Mean nearest-neighbour distance and formation energy in a set of crystals that contain antimony

Calculations with PET-OMat-S, run in UPET 0.3.1, provide the mean nearest-neighbour distance and formation energy of the 10 crystals that contain antimony listed below.

| crystal | mean nearest-neighbour distance (Å) | formation energy (eV/atom) |
|---|---|---|
| B3SbP2 (P3m1) | 2.00 | -0.0015 |
| Ga2SbP (R3m) | 2.46 | -0.2012 |
| NiSb2 (Pnnm) | 2.56 | -0.1887 |
| Al5GaSb5P (Pm) | 2.59 | -0.1931 |
| GaIn4Sb2P3 (R3m) | 2.61 | -0.1146 |
| MnRhSb6 (C2/m) | 2.64 | -0.1878 |
| In8Sb3As5 (Cm) | 2.71 | -0.1731 |
| Ta3Nb3Sb2 (R-3) | 2.74 | -0.1744 |
| InAlSb2 (P-6m2) | 2.86 | 0.0927 |
| Li2AgSb (F-43m) | 2.88 | -0.4561 |

The formation energy ranges from -0.4561 eV/atom for Li2AgSb to 0.0927 eV/atom for InAlSb2. No clear relation between the formation energy and the mean nearest-neighbour distance appears in this table. For the 3 crystals that contain indium, the formation energy averages -0.0650 eV/atom. The other crystals have a mean value of -0.2004 eV/atom.